# Sheets that contain iodine compared by electron affinity and layer spacing

For 6 sheets that contain iodine, the table gives the electron affinity and layer spacing as calculated with PBE+D3(BJ) in CP2K 2026.2.

| crystal | form | electron affinity (eV) | layer spacing (Å) |
|---|---|---|---|
| LaIO | 2 layers | 2.87 | 9.07 |
| SnPbI4 | 3 layers | 3.75 | 7.08 |
| CdI2 | 2 layers | 3.71 | 6.91 |
| AsI3 | 2 layers | 4.04 | 6.86 |
| HgI2 | 3 layers | 4.69 | 6.32 |
| LiIO4 | 2 layers | 7.01 | 2.98 |

A larger electron affinity largely goes together with a smaller layer spacing, though not for every pair of crystals. Compared with CdI2, SnPbI4 has a larger electron affinity (3.75 eV against 3.71 eV) but a larger layer spacing (7.08 Å against 6.91 Å), contrary to the trend. Of all crystals listed, LiIO4 shows the largest electron affinity, at 7.01 eV, while LaIO shows the smallest, at 2.87 eV.